For 10 point defects in crystals that contain magnesium, the table reports the defect formation energy and outward shift of the neighbours, computed at the SevenNet-l3i5 level in SevenNet.

| crystal | crystal structure | defect | defect formation energy (eV) | mean outward shift of neighbours (Å) |
|---|---|---|---|---|
| Mg5ZnO6 | Amm2 | Mg vacancy (site 2 of 5), cell of 47 atoms | 7.445 | 0.19 |
| Mg3Zn2CdO6 | P3m1 | Cd-on-Zn antisite (site 1 of 2), cell of 36 atoms | 0.999 | 0.18 |
| MgZn3HgS5 | R3m | Hg-on-Zn antisite (site 1 of 3), cell of 30 atoms | 1.425 | 0.18 |
| MgSnN2 | R3m | N vacancy (next to 3 Mg and 1 Sn), cell of 27 atoms | 0.554 | 0.18 |
| Mg3ZnO4 | Cmmm | Mg vacancy (site 1 of 2), cell of 31 atoms | 7.112 | 0.13 |
| MgPb3Se4 | R-3m | Mg vacancy, cell of 31 atoms | 2.718 | 0.12 |
| ScAlMgO4 | R3m | O vacancy (next to 1 Mg and 3 Sc), cell of 27 atoms | 7.319 | -0.03 |
| MgZnO2 | Cm | O vacancy (site 2 of 8), cell of 31 atoms | 5.791 | -0.08 |
| Mg2Zn3SeS4 | R3m | Mg vacancy (next to 4 S), cell of 29 atoms | 5.353 | -0.11 |
| MgZnF4 | Cmmm | F vacancy (next to 2 Mg and 1 Zn), −2% biaxial strain in the (001) plane, cell of 23 atoms | 5.913 | -0.13 |

The defect formation energy ranges from 0.554 eV for the N vacancy in MgSnN2 to 7.445 eV for the Mg vacancy in Mg5ZnO6. In this table, the defect formation energy and the outward shift of the neighbours show no clear relation. Although their defect formation energy is almost equal, 7.445 eV for the Mg vacancy in Mg5ZnO6 and 7.319 eV for the O vacancy in ScAlMgO4, the outward shift of the neighbours differs markedly: 0.19 Å against -0.03 Å. The 5 crystals that contain oxygen have a mean defect formation energy of 5.733 eV, compared with 3.193 eV for the others. The defects are neutral, and their energies are for atoms exchanged with the pure elements.